## Calculated band gaps of crystals that contain zinc

The following table gives band gaps for 6 crystals that contain zinc. The values were obtained with PBE+D3(BJ), as implemented in CP2K 2026.2. All calculations start from structures relaxed with PBE. The mean atomic mass is derived from the composition and does not depend on the calculations.

```
crystal,structure,band gap (eV),mean atomic mass (u)
Mg3ZnO4,C2/m,2.9,25.29
ZnGa2Cd2GeO8,Cm,0.6,45.02
Mg6ZnSnSe8,C2/m,0.3,60.11
ZnS,rock salt,0.0,48.72
ZnHgTeSe,Pmm2,0.0,118.14
ZnCu7,P2/m,0.0,63.78
```

The mean atomic mass and the band gap tend to run in opposite directions: a higher mean atomic mass usually comes with a smaller band gap. Mg6ZnSnSe8 and ZnS run against this tendency. The mean atomic mass is 60.11 u for Mg6ZnSnSe8 and 48.72 u for ZnS, but the band gap of Mg6ZnSnSe8, 0.3 eV, is larger than that of ZnS, 0.0 eV.